# Calculated values of band gap and volume per atom for crystals that contain oxygen

For 7 crystals that contain oxygen, we calculated the band gap and volume per atom with r2SCAN, using VASP 6.6.1. The results are given below.

```
crystal             band gap (eV)  volume per atom (Å³)
CrWO6 (Imma)                0.000                14.232
Sr2IrO4 (I4/mmm)            0.000                13.970
Ba2PdPbO4 (I4/mmm)          0.000                17.526
SrGe2PbO6 (P4/mmm)          0.294                11.196
ZrSi2SnO8 (Pm)              2.574                10.081
SrLaGaO4 (I4mm)             3.770                13.347
YScTa2O8 (C2)               4.308                11.682
```

Values of the volume per atom lie between 10.081 Å³, for ZrSi2SnO8, and 17.526 Å³, for Ba2PdPbO4. The volume per atom mostly decreases as the band gap increases. The trend does not hold for SrLaGaO4 and SrGe2PbO6. Although the band gap of SrLaGaO4 is larger (3.770 eV compared with 0.294 eV), its volume per atom is larger, at 13.347 Å³ against 11.196 Å³.